### Table of calculated density of states near the Fermi level and degree of spin polarisation near the Fermi level for crystals of two elements

The table below lists the density of states near the Fermi level and degree of spin polarisation near the Fermi level of 10 crystals of two elements, calculated at the LAK level with VASP. The crystal structures used in these calculations had previously been relaxed at the PBE level. Unlike the other columns, the mean atomic mass was obtained from the formula rather than from the calculations.

| crystal | structure | DOS within 0.2 eV of the Fermi level (states/eV per atom) | mean atomic mass (u) | degree of spin polarisation (%) |
|---|---|---|---|---|
| TbTe | WC type | 2.930 | 143 | 83.29 |
| FeCl2 | rutile | 1.192 | 42 | 100.00 |
| FeSi | rock salt | 0.843 | 42 | 47.85 |
| FeCo7 | Cmm2 | 0.766 | 59 | 71.63 |
| TiAu | Pmma | 0.712 | 122 | 7.00 |
| Mn2P | P-62m | 0.671 | 47 | 71.26 |
| FeNi2 | Cmmm | 0.655 | 58 | 63.54 |
| FeSi | P6_3/mmc | 0.603 | 42 | 40.17 |
| Fe5Co3 | Cmmm | 0.368 | 57 | 38.98 |
| MnSi | P2_13 | 0.263 | 42 | 44.36 |

Of all entries, FeCl2 shows the highest degree of spin polarisation near the Fermi level, 100.00 %, and TiAu the lowest, 7.00 %. The degree of spin polarisation near the Fermi level and the density of states near the Fermi level tend to increase together, so that crystals whose degree of spin polarisation near the Fermi level is higher mostly show a higher density of states near the Fermi level. Not all pairs follow the trend. For MnSi, the degree of spin polarisation near the Fermi level is higher than for TiAu (44.36 % against 7.00 %), while the density of states near the Fermi level of MnSi (0.263 states/eV per atom) is lower than that of TiAu (0.712 states/eV per atom).